## Calculated longitudinal speed of sound, Poisson's ratio and volume per atom for crystals of four elements

Calculations with MACE-MPA-0 in MACE gave the longitudinal speed of sound, Poisson's ratio and volume per atom listed here. The table holds 10 crystals of four elements.

```
crystal,longitudinal speed of sound (km/s),Poisson's ratio,volume per atom (Å³)
AlIn2SbAs2 (P3m1),3.99,0.31,29.35
SrTiNiAs2 (I-4m2),4.37,0.31,20.57
InBAsP (I2_12_12_1),4.45,0.35,19.45
NiPdPt6Si8 (Pm),4.96,0.33,14.79
Zr2TeSO2 (P2_1),5.03,0.37,16.83
FeNiPdIr (Pmmm),5.15,0.30,13.40
Pd3Ru3Si2Ge (P-6),5.25,0.35,14.25
HfTiNb2N4 (P2/m),7.07,0.32,10.82
TaNbCr2O8 (Imm2),7.22,0.32,11.32
SiGe2SnO8 (P-1),8.11,0.25,9.94
```

SiGe2SnO8 has the highest longitudinal speed of sound, at 8.11 km/s. AlIn2SbAs2 has the lowest, at 3.99 km/s. As a rule, a larger volume per atom comes with a lower longitudinal speed of sound. The rule is not strict. Compare Zr2TeSO2 with NiPdPt6Si8. Zr2TeSO2 has the larger volume per atom: 16.83 Å³ against 14.79 Å³. Its longitudinal speed of sound is higher, though: 5.03 km/s against 4.96 km/s. For the 3 crystals that contain arsenic, the mean longitudinal speed of sound comes to 4.27 km/s. For all other crystals, it comes to 6.11 km/s.